For 12 point defects in crystals that contain hafnium, the change in volume per atom and distance to the site's neighbours were computed with PBE+D3(BJ) using VASP 6.6.1, and the results are given in the table.

| crystal | crystal structure | defect | change in volume (%) | mean distance to neighbours (Å) |
|---|---|---|---|---|
| HfO2 | CdI2 type | As-doped, cell of 27 atoms | 8.355 | 2.7307 |
| HfSn2S6 | C2/m | Br-doped, cell of 27 atoms | 2.300 | 2.8664 |
| ZrHf2S6 | P-3m1 | I-doped, cell of 36 atoms | 1.973 | 2.9244 |
| HfSn4S10 | P-3m1 | 3.33% Sb | 1.005 | 2.9217 |
| Zr2HfSe4S2 | P3m1 | Bi-doped, cell of 36 atoms | 0.586 | 3.0530 |
| Hf2Te2SeS | P3m1 | Cl-doped, cell of 24 atoms | 0.333 | 2.7045 |
| Hf4Te3Se3S2 | P3m1 | Sb-doped, cell of 36 atoms | −0.322 | 2.8347 |
| Hf3TeSe3S2 | P3m1 | As-doped, cell of 36 atoms | −0.604 | 2.6583 |
| ZrHfTeS3 | P3m1 | 8.33% As | −1.170 | 2.6762 |
| ZrHfTi2S8 | P2/m | V-doped, cell of 24 atoms | −1.262 | 2.4019 |
| HfSe2 | CdI2 type | 12.5% P, −3% biaxial strain in the (0001) plane | −1.905 | 2.5399 |
| Hf2PtSnS8 | P2/m | 6.25% As | −2.152 | 2.6947 |

Of the crystals listed, As-doped HfO2 has the largest change in volume per atom, at 8.355 %, and Hf2PtSnS8 with 6.25% As has the smallest, at −2.152 %. There is a general tendency for the distance to the site's neighbours to be larger when the change in volume per atom is larger. Compared with Bi-doped Zr2HfSe4S2, As-doped HfO2 has a larger change in volume per atom (8.355 % versus 0.586 %) but a smaller distance to the site's neighbours (2.7307 Å versus 3.0530 Å), contrary to the general pattern.